We calculated the mean nearest-neighbour distance and density of 15 crystals that contain hafnium with vdW-DF-C09 in SIESTA 5.4.2. The table collects the results. Mean atomic masses are taken from the formulas, not from the calculations.

| crystal | structure | mean nearest-neighbour distance (Å) | density (g/cm³) | mean atomic mass (u) |
|---|---|---|---|---|
| ZrHf2Se5S | P3m1 | 2.650 | 6.659 | 97.2 |
| Hf5C2N3 | R-3m | 2.264 | 13.457 | 95.8 |
| HfI2F2 | Cmmm | 2.327 | 5.096 | 94.1 |
| Hf3TiSe5S3 | P3m1 | 2.579 | 6.553 | 89.5 |
| YHfNi4 | F-43m | 2.581 | 10.034 | 83.7 |
| HfTiC | R3m | 2.164 | 9.153 | 79.5 |
| Zr2Hf3N5 | R-3m | 2.253 | 11.179 | 78.8 |
| HfTiPb2O6 | P4/mmm | 2.140 | 9.356 | 73.7 |
| ZrHfB2 | P4/mmm | 2.419 | 8.544 | 72.8 |
| SrHf2SnO6 | P4/mmm | 2.221 | 7.895 | 65.9 |
| SrHfO3 | I4/mcm | 2.175 | 7.717 | 62.8 |
| Hf3Ge3N8 | R3 | 1.913 | 7.705 | 61.8 |
| Sr2HfRuO6 | C2/m | 2.103 | 7.153 | 55.1 |
| HfCdMoO6 | P312 | 1.987 | 7.093 | 53.6 |
| HfV3N4 | Cmmm | 2.083 | 8.545 | 48.4 |

Of all entries, ZrHf2Se5S has the largest mean nearest-neighbour distance and Hf3Ge3N8 the smallest mean nearest-neighbour distance, with 2.650 Å and 1.913 Å. Where the mean nearest-neighbour distance is larger, the mean atomic mass is mostly higher as well. One exception is YHfNi4, whose mean nearest-neighbour distance (2.581 Å) is larger than that of Hf5C2N3 (2.264 Å) while its mean atomic mass (83.7 u) is lower than that of Hf5C2N3 (95.8 u).